For 11 crystals of space group Pm-3m, we calculated the elastic constant C11 and formation energy. The calculations used PET-OMAD-S and were carried out in UPET.

<table>
<tr><th>crystal</th><th>C11 (GPa)</th><th>formation energy (eV/atom)</th></tr>
<tr><td>HfNb3N4</td><td>645.78</td><td>-1.368</td></tr>
<tr><td>ZrHf3N4</td><td>575.88</td><td>-1.946</td></tr>
<tr><td>Sc3NbN4</td><td>499.77</td><td>-1.944</td></tr>
<tr><td>Zr4C3N</td><td>490.47</td><td>-1.248</td></tr>
<tr><td>CaB6</td><td>403.96</td><td>-0.396</td></tr>
<tr><td>ScIn3N4</td><td>300.21</td><td>-0.360</td></tr>
<tr><td>LaB6</td><td>279.21</td><td>-0.391</td></tr>
<tr><td>YIn3N4</td><td>277.89</td><td>-0.330</td></tr>
<tr><td>Lu3ZrTe4</td><td>146.08</td><td>-0.881</td></tr>
<tr><td>Ca3GeS</td><td>112.04</td><td>-0.970</td></tr>
<tr><td>Zn3GaN</td><td>109.27</td><td>0.332</td></tr>
</table>

The formation energy spans a range from -1.946 eV/atom for ZrHf3N4 to 0.332 eV/atom for Zn3GaN. There is a clear tendency here. The elastic constant C11 is usually lower when the formation energy is higher. The tendency does not hold for ScIn3N4 and Ca3GeS. Of the two, ScIn3N4 has the higher formation energy, at -0.360 eV/atom compared with -0.970 eV/atom. But its elastic constant C11 of 300.21 GPa is higher than the 112.04 GPa of Ca3GeS. LaB6 and Lu3ZrTe4 likewise do not fit. The formation energy of LaB6 (-0.391 eV/atom) is higher than that of Lu3ZrTe4 (-0.881 eV/atom). The elastic constant C11 of LaB6 (279.21 GPa) is nevertheless higher than that of Lu3ZrTe4 (146.08 GPa). Among the crystals, 3 contain zirconium. Their mean formation energy is -1.358 eV/atom, compared with -0.678 eV/atom for the others.